Using VASP with PBE+U, we computed the lattice parameter a, maximum atomic spin moment and lattice parameter b of 12 crystals of space group P2/c that contain fluorine. The table gives the values.

| crystal | a (Å) | max. spin moment of an atom (μB) | b (Å) |
|---|---|---|---|
| Cs2V2OF10 | 6.91 | 0.00 | 5.808 |
| K2V2OF10 | 6.85 | 0.00 | 5.386 |
| Rb2V2OF10 | 6.70 | 0.00 | 5.726 |
| K2VNiF8 | 7.75 | 1.84 | 6.043 |
| K2VCrF8 | 7.61 | 2.91 | 6.301 |
| Rb2VCrF8 | 7.69 | 2.91 | 6.528 |
| CrAgF4 | 5.26 | 2.93 | 6.392 |
| Rb2VMnF8 | 7.83 | 3.86 | 6.289 |
| Cs2VMnF8 | 7.94 | 3.86 | 6.575 |
| K2VMnF8 | 7.73 | 3.86 | 6.033 |
| Rb2VFeF8 | 7.76 | 4.42 | 6.470 |
| Cs2VFeF8 | 7.92 | 4.43 | 6.700 |

The largest lattice parameter b in the table was found for Cs2VFeF8, at 6.700 Å. The smallest lattice parameter b was that of K2V2OF10, at 5.386 Å. On the whole, the lattice parameter b tended to be larger where the maximum atomic spin moment was larger.

Comparing Rb2VMnF8 with Rb2VCrF8 gave an exception. Rb2VMnF8 had a larger maximum atomic spin moment, 3.86 μB against 2.91 μB, and still a lattice parameter b that was smaller, 6.289 Å against 6.528 Å. Likewise, K2VMnF8 had a larger maximum atomic spin moment than K2VCrF8, 3.86 μB as opposed to 2.91 μB, while the lattice parameter b of K2VMnF8 was smaller than that of K2VCrF8, 6.033 Å as opposed to 6.301 Å. We split the table into the 3 crystals that contain oxygen and the rest. Their mean lattice parameters b were 5.640 Å and 6.370 Å. Along K2V2OF10 5.386 Å, Rb2V2OF10 5.726 Å, Cs2V2OF10 5.808 Å, with one element stepping down its group, each step raised the lattice parameter b.